Data on crystals of three elements: minimum direct gap and effective hole mass

The following data cover 12 crystals of three elements. Their minimum direct gap and effective hole mass were calculated with PBE+rVV10L, using VASP. The structures used had previously been relaxed with PBE.

| crystal | minimum direct gap (eV) | hole mass (mₑ) |
|---|---|---|
| ScNbO4 (Cmmm) | 2.14 | 2.221 |
| La2MgO4 (I4/mmm) | 2.57 | 1.880 |
| Mn2AsCl (P-6m2) | 0.82 | 0.835 |
| YAlO3 (cubic perovskite) | 3.42 | 0.744 |
| Mg6SeS5 (P3m1) | 2.62 | 0.720 |
| ZnAl2S4 (spinel) | 2.46 | 0.637 |
| Zn6SeS5 (P3m1) | 1.43 | 0.413 |
| Sc3In2N5 (R-3m) | 1.84 | 0.413 |
| Cd6SeS5 (P3m1) | 0.64 | 0.339 |
| Cd2SeS (P-4m2) | 0.65 | 0.194 |
| Ga5InP6 (Cm) | 1.08 | 0.190 |
| ZnCdTe2 (R3m) | 0.58 | 0.145 |

The minimum direct gaps and effective hole masses broadly rise together: crystals with a larger minimum direct gap mostly show a larger effective hole mass. The tendency does not hold for YAlO3 and ScNbO4. Here the crystal with the larger minimum direct gap, YAlO3 (3.42 eV against 2.14 eV), has the smaller effective hole mass (0.744 mₑ against 2.221 mₑ). The comparison of ZnAl2S4 with Mn2AsCl gives a further exception. The minimum direct gap is 2.46 eV for ZnAl2S4 and 0.82 eV for Mn2AsCl, so ZnAl2S4 has the larger minimum direct gap, yet its effective hole mass of 0.637 mₑ is smaller than the value of 0.835 mₑ for Mn2AsCl. The 3 crystals that contain oxygen have a mean effective hole mass of 1.615 mₑ, against 0.432 mₑ for the rest. Although their minimum direct gaps are almost equal, at 2.57 eV and 2.62 eV, La2MgO4 and Mg6SeS5 differ clearly in effective hole mass: 1.880 mₑ against 0.720 mₑ. Of the crystals listed, ScNbO4 has the largest effective hole mass (2.221 mₑ) and ZnCdTe2 the smallest effective hole mass (0.145 mₑ).